# The maximum atomic spin moment, surface energy, work function and density of states near the Fermi level of films that contain cobalt from calculations

The table lists the maximum atomic spin moment, surface energy, work function and density of states near the Fermi level of 7 films that contain cobalt. We calculate all values with PBE in GPAW.

```json
[
  {"crystal": "CoAu(110)", "crystal structure": "P4/mmm", "film": "5.9 Å", "max. spin moment of an atom (μB)": 1.9, "surface energy (J/m²)": 1.751, "work function (eV)": 4.3, "DOS within 0.2 eV of the Fermi level (states/eV per atom)": 1.6},
  {"crystal": "CoRhAs(010)", "crystal structure": "Pnma", "film": "7.6 Å", "max. spin moment of an atom (μB)": 0.9, "surface energy (J/m²)": 1.478, "work function (eV)": 4.8, "DOS within 0.2 eV of the Fermi level (states/eV per atom)": 1.0},
  {"crystal": "TiMnCo2(110)", "crystal structure": "Heusler", "film": "6.2 Å", "max. spin moment of an atom (μB)": 3.4, "surface energy (J/m²)": 2.262, "work function (eV)": 4.5, "DOS within 0.2 eV of the Fermi level (states/eV per atom)": 0.9},
  {"crystal": "FeCoPd(100)", "crystal structure": "I4mm", "film": "5.8 Å", "max. spin moment of an atom (μB)": 2.9, "surface energy (J/m²)": 1.631, "work function (eV)": 4.6, "DOS within 0.2 eV of the Fermi level (states/eV per atom)": 0.8},
  {"crystal": "CoCu2Ag(110)", "crystal structure": "P4/mmm", "film": "7.6 Å", "max. spin moment of an atom (μB)": 1.7, "surface energy (J/m²)": 1.244, "work function (eV)": 4.4, "DOS within 0.2 eV of the Fermi level (states/eV per atom)": 0.7},
  {"crystal": "LaCo2As2(101)", "crystal structure": "I4/mmm", "film": "11.4 Å", "max. spin moment of an atom (μB)": 0.8, "surface energy (J/m²)": 1.013, "work function (eV)": 4.4, "DOS within 0.2 eV of the Fermi level (states/eV per atom)": 0.7},
  {"crystal": "CoAs(001)", "crystal structure": "Pnma", "film": "11.7 Å", "max. spin moment of an atom (μB)": 0.0, "surface energy (J/m²)": 1.070, "work function (eV)": 4.8, "DOS within 0.2 eV of the Fermi level (states/eV per atom)": 0.5}
]
```

As a rule, the table shows a higher surface energy for crystals whose maximum atomic spin moment is larger. FeCoPd(100) does not follow this trend. Its maximum atomic spin moment is larger than that of CoAu(110) (2.9 μB against 1.9 μB), but its surface energy is lower (1.631 J/m² against 1.751 J/m²). Taking the 3 crystals that contain arsenic as one group, we obtain a mean maximum atomic spin moment of 0.6 μB. The other crystals give 2.5 μB. TiMnCo2(110) has the largest maximum atomic spin moment in the table (3.4 μB), and CoAs(001) has the smallest maximum atomic spin moment (0.0 μB).